# Values of mean nearest-neighbour distance, surface energy, minimum direct gap and ionisation energy for films that contain arsenic

The table lists mean nearest-neighbour distance, surface energy, minimum direct gap and ionisation energy for 18 films that contain arsenic. All values were calculated with PBE in GPAW 26.7.0.

| crystal | crystal structure | film | mean nearest-neighbour distance (Å) | surface energy (J/m²) | minimum direct gap (eV) | ionisation energy (eV) |
|---|---|---|---|---|---|---|
| GaInBiAs(11-20) | R3m | 8.9 Å | 2.6043 | 0.353 | 0.51 | 4.46 |
| CdAs(001) | Pbca | 12.2 Å | 2.5674 | 0.349 | 0.43 | 4.49 |
| Al2B3As5(100) | C2 | 12.4 Å | 2.1840 | 1.286 | 0.93 | 4.61 |
| GaAs(10-10) | wurtzite | 17.5 Å | 2.4745 | 0.482 | 0.58 | 4.87 |
| AlGaInAs3(010) | Imm2 | 10.4 Å | 2.5131 | 0.569 | 0.95 | 4.97 |
| BeGeAs2(11-20) | R3m | 9.7 Å | 2.2946 | 0.710 | 0.22 | 5.03 |
| Ga3AlAs4(010) | Cm | 8.2 Å | 2.4739 | 0.592 | 1.30 | 5.08 |
| Al2BAs3(11-20) | P3m1 | 7.7 Å | 2.2595 | 0.517 | 0.94 | 5.17 |
| AlIn2As2P(11-20) | P3m1 | 6.3 Å | 2.5158 | 0.592 | 0.77 | 5.17 |
| Ga3In2As5(100) | Imm2 | 4.2 Å | 2.4845 | 0.400 | 1.64 | 5.18 |
| AlIn2SbAs2(11-20) | P3m1 | 4.4 Å | 2.5668 | 0.329 | 1.59 | 5.18 |
| Al2In3As4P(010) | Cm | 6.3 Å | 2.4948 | 0.602 | 0.85 | 5.18 |
| AlGa2SbAs2(11-20) | P3m1 | 4.2 Å | 2.4736 | 0.421 | 1.57 | 5.22 |
| MgSiAs2(110) | I-42d | 4.2 Å | 2.3599 | 0.521 | 1.24 | 5.38 |
| Al5AsP4(100) | I-4 | 4.4 Å | 2.3063 | 1.083 | 1.01 | 5.48 |
| Al2AsP(010) | Cm | 17.9 Å | 2.3972 | 0.801 | 1.47 | 5.50 |
| Na3AsSe4(100) | P-42_1c | 11.1 Å | 2.5979 | 0.207 | 0.93 | 5.56 |
| Al3As2P(11-20) | P3m1 | 4.0 Å | 2.3669 | 0.600 | 2.21 | 5.76 |

The minimum direct gap and the ionisation energy tend to go together. A larger minimum direct gap usually comes with a higher ionisation energy. This does not hold for Ga3In2As5(100) and Na3AsSe4(100). Ga3In2As5(100) has the larger minimum direct gap of the two, 1.64 eV against 0.93 eV. Its ionisation energy of 5.18 eV is lower than the 5.56 eV of Na3AsSe4(100). Averaged over the 11 crystals that contain aluminium, the minimum direct gap is 1.24 eV. For the others it is 0.79 eV.